**Calculated change in volume per atom, maximum gap near the Fermi level and distance to the site's neighbours of point defects in crystals that contain scandium**

In this example we look at 7 point defects in crystals that contain scandium. For each of them the table gives the change in volume per atom, maximum gap near the Fermi level and distance to the site's neighbours, all calculated with PBE using CP2K 2026.2.

\begin{tabular}{lrrrrr}
\hline
crystal & crystal structure & defect & change in volume (\%) & max. gap near the Fermi level (eV) & mean distance to neighbours (Å) \\
\hline
ScPO4 & I4\_1/amd & As-doped, cell of 36 atoms & 1.9 & 3.9 & 1.7084 \\
ScAlGa2N4 & P-42m & Sn-doped, cell of 32 atoms & 3.6 & 2.0 & 2.1486 \\
ScAlCu2O4 & P2/m & 12.5\% Cd & 2.0 & 1.1 & 2.1558 \\
ScAlN2 & P4/mmm & Hf-doped, +2\% biaxial strain in the (001) plane, cell of 32 atoms & 0.1 & 0.8 & 2.1697 \\
Sc3Al2N5 & R-3m & 11.1\% Hf & 0.1 & 0.4 & 2.1944 \\
Sc5AlN6 & P2/m & 20\% Mg & -0.7 & 0.6 & 2.2899 \\
ScInN2 & P2/m & O-doped, cell of 24 atoms & 0.5 & 1.2 & 2.3540 \\
\hline
\end{tabular}

If we sort the table by maximum gap near the Fermi level, As-doped ScPO4 comes out on top with 3.9 eV, and Sc3Al2N5 with 11.1% Hf sits at the bottom with 0.4 eV. As a rule of thumb for this table, a larger maximum gap near the Fermi level mostly comes with a larger change in volume per atom, even if not every pair of crystals follows it. An exception can be found in As-doped ScPO4 and Sn-doped ScAlGa2N4. With 3.9 eV, As-doped ScPO4 has a larger maximum gap near the Fermi level than Sn-doped ScAlGa2N4 with 2.0 eV, yet its change in volume per atom (1.9 %) is smaller than the change in volume per atom of Sn-doped ScAlGa2N4 (3.6 %).